Maximum atomic spin moment and maximum gap near the Fermi level in a set of point defects in crystals that contain aluminium

Listed below are 11 point defects in crystals that contain aluminium together with their maximum atomic spin moment and maximum gap near the Fermi level, as obtained from calculations with HSE06@PBE in GPAW. The crystal structures had been relaxed with PBEsol beforehand.

\begin{tabular}{lrrrr}
\hline
crystal & crystal structure & defect & max. spin moment of an atom (μB) & max. gap near the Fermi level (eV) \\
\hline
Al3GaB2N6 & Cm & Pb-doped, cell of 36 atoms & 0.14 & 2.23 \\
TaAlO4 & Cmmm & W-doped, cell of 24 atoms & 0.52 & 1.84 \\
K2AlF5 & P4/mmm & Hg-doped, cell of 32 atoms & 0.31 & 4.40 \\
AlBN2 & P-4m2 & B vacancy, cell of 63 atoms & 0.19 & 3.05 \\
YAlO3 & R32 & H interstitial, cell of 41 atoms & 0.16 & 4.68 \\
Al2GaN3 & Cmc2\_1 & N vacancy (site 3 of 3), cell of 47 atoms & 0.06 & 2.72 \\
AlGaO3 & Cm & Ga vacancy (4-fold site), cell of 29 atoms & 0.44 & 2.76 \\
Al3InO6 & R3 & 8.33\% N & 0.26 & 2.15 \\
AlH6ClO4 & C2/c & S-doped, cell of 48 atoms & 0.45 & 3.58 \\
Al2AsPO8 & I-4 & Hg-doped, cell of 24 atoms & 0.18 & 3.71 \\
AlTlF4 & I4/mcm & O-doped, cell of 24 atoms & 0.28 & 3.11 \\
\hline
\end{tabular}

Knowledge of the maximum gap near the Fermi level of a crystal in this table gives little indication of its maximum atomic spin moment. The crystals W-doped TaAlO4 and the N vacancy in Al2GaN3 mark the two ends of the range in maximum atomic spin moment, with 0.52 μB and 0.06 μB, respectively. Taken as a group, the 3 crystals that contain nitrogen have a mean maximum atomic spin moment of 0.13 μB, against 0.33 μB for the rest of the table.